**Density of states at the Fermi level and maximum atomic spin moment of crystals that contain oxygen**

This table gives density of states at the Fermi level and maximum atomic spin moment for 6 crystals that contain oxygen. The values are not measured. They were calculated with r2SCAN+rVV10, using VASP 6.6.1. The crystal structures were relaxed beforehand with a different method, PBEsol. The column with the mean atomic mass was not calculated. It is obtained from the formula of each crystal.

\begin{tabular}{lrrr}
\hline
crystal & mean atomic mass (u) & DOS at the Fermi level (states/eV per atom) & max. spin moment of an atom (μB) \\
\hline
ScFe2BiO6 (R3) & 46.2 & 0.7 & 3.825 \\
AlFe2BiO6 (R3) & 44.4 & 0.6 & 3.906 \\
TiFe2BiO6 (R3) & 46.5 & 0.5 & 3.917 \\
LaFe2BiO6 (R3) & 55.6 & 0.5 & 3.864 \\
NiAgO2 (P6\_3/mmc) & 49.6 & 0.4 & 0.966 \\
VPb2BiO6 (P4/mmm) & 77.0 & 0.1 & 1.004 \\
\hline
\end{tabular}

Among these crystals, the density of states at the Fermi level ranges from 0.1 states/eV per atom for VPb2BiO6 to 0.7 states/eV per atom for ScFe2BiO6. As a rule of thumb for this table, the higher the mean atomic mass, the lower the density of states at the Fermi level. Not every pair of crystals follows it. Compare ScFe2BiO6 and AlFe2BiO6. ScFe2BiO6 has the higher mean atomic mass, 46.2 u against 44.4 u. Its density of states at the Fermi level, however, is higher: 0.7 states/eV per atom against 0.6 states/eV per atom.